Calculated density and mean nearest-neighbour distance for crystals of space group Pm that contain bromine

Below are 6 crystals of space group Pm that contain bromine. For each, the table gives density and mean nearest-neighbour distance, calculated with rev-vdW-DF2 in VASP 6.6.1.

\begin{tabular}{lrr}
\hline
crystal & density (g/cm³) & mean nearest-neighbour distance (Å) \\
\hline
W4As4I3Br & 9.17 & 2.64 \\
W2As2IBr & 9.07 & 2.62 \\
W4As4IBr3 & 8.86 & 2.60 \\
WAsBr & 8.87 & 2.58 \\
Be4IBr6Cl & 3.51 & 2.18 \\
WMoBr4O4 & 4.40 & 2.06 \\
\hline
\end{tabular}

W4As4I3Br has the largest mean nearest-neighbour distance in the table, at 2.64 Å. WMoBr4O4 has the smallest mean nearest-neighbour distance, at 2.06 Å. As a rule, a larger mean nearest-neighbour distance goes with a higher density. Some crystals may not follow it. W4As4IBr3 goes against this. Its mean nearest-neighbour distance is larger than that of WAsBr, 2.60 Å against 2.58 Å. Yet its density is lower: 8.86 g/cm³ against 8.87 g/cm³.